The table below lists the defect formation energy, outward shift of the neighbours and maximum shift of a host atom of 9 point defects in crystals that contain lithium, all calculated with SevenNet-0 in SevenNet.

```
crystal      crystal structure                                                                defect  defect formation energy (eV)  mean outward shift of neighbours (Å)  max. shift of a host atom (Å)
LiMnAs                  P4/nmm                                          Mn vacancy, cell of 23 atoms                          0.30                                  0.00                          0.044
LiBiF6                     R-3                                          Li vacancy, cell of 31 atoms                          6.55                                  0.08                          0.097
NaLiAsPN4                  I-4                                          Li vacancy, cell of 31 atoms                          3.23                                  0.06                          0.110
Na4Li2MnCl8             I4/mmm                                   Li-on-Na antisite, cell of 30 atoms                          0.05                                 -0.11                          0.120
LiTaO3                     R3c                                          Li vacancy, cell of 39 atoms                          4.31                                  0.10                          0.123
Li2CdPd                Heusler                                   Pd-on-Cd antisite, cell of 32 atoms                         -0.07                                 -0.14                          0.141
Na2LiF3                  P-3m1                                          Li vacancy, cell of 23 atoms                          6.14                                  0.16                          0.167
LiInO                     Cmmm  O vacancy, −0.8% biaxial strain in the (110) plane, cell of 23 atoms                          2.19                                  0.11                          0.225
Li4TiO4                   Cmcm                                          Ti vacancy, cell of 35 atoms                         15.53                                  0.28                          0.326
```

The Ti vacancy in Li4TiO4 tops the list for outward shift of the neighbours with 0.28 Å, while the Pd-on-Cd antisite in Li2CdPd comes last with -0.14 Å. As a rule, defect formation energy and outward shift of the neighbours rise together in this table. Not every pair fits. With a defect formation energy of 6.55 eV, the Li vacancy in LiBiF6 is ahead of the O vacancy in LiInO at 2.19 eV, but its outward shift of the neighbours of 0.08 Å is smaller than the 0.11 Å of the O vacancy in LiInO. The 3 crystals that contain oxygen have a mean outward shift of the neighbours of 0.16 Å, the others one of 0.01 Å. All defects here are neutral, and their energies refer to atoms exchanged with the pure elements.